Net spin moment per atom, volume per atom and formation energy of crystals that contain indium

The net spin moment per atom, volume per atom and formation energy of 13 crystals that contain indium follow. They were calculated with VASP, using PBE+U.

\begin{tabular}{lrrr}
\hline
crystal & net moment per atom (μB) & volume per atom (Å³) & formation energy (eV/atom) \\
\hline
GdIn4Pt (Pmma) & 1.22 & 24.0 & -0.39 \\
EuAl2In2Pt4 (P6\_3/mmc) & 0.79 & 20.1 & -0.71 \\
Ca3Mn2InO8 (Pmm2) & 0.50 & 12.4 & -2.52 \\
MnIn3Ni2O9 (Cmcm) & 0.40 & 12.0 & -1.62 \\
VMnInO6 (P4\_2nm) & 0.33 & 11.0 & -1.96 \\
SrVInO4 (Pnma) & 0.29 & 12.8 & -2.54 \\
Mg4CrInO7 (P6\_3/mmc) & 0.23 & 12.2 & -2.63 \\
V2InTlO8 (P-1) & 0.00 & 14.9 & -2.00 \\
CsMnInF6 (Imma) & 0.00 & 19.2 & -2.98 \\
Gd2InPd2 (P4/mbm) & 0.00 & 23.1 & -0.81 \\
InNiF4 (Pbcn) & 0.00 & 14.4 & -2.35 \\
EuAl6InCu5 (Imm2) & 0.00 & 16.0 & -0.25 \\
MnIn2O4 (spinel) & 0.00 & 13.8 & -2.00 \\
\hline
\end{tabular}

The formation energy does not predict the net spin moment per atom here. No clear tendency is visible.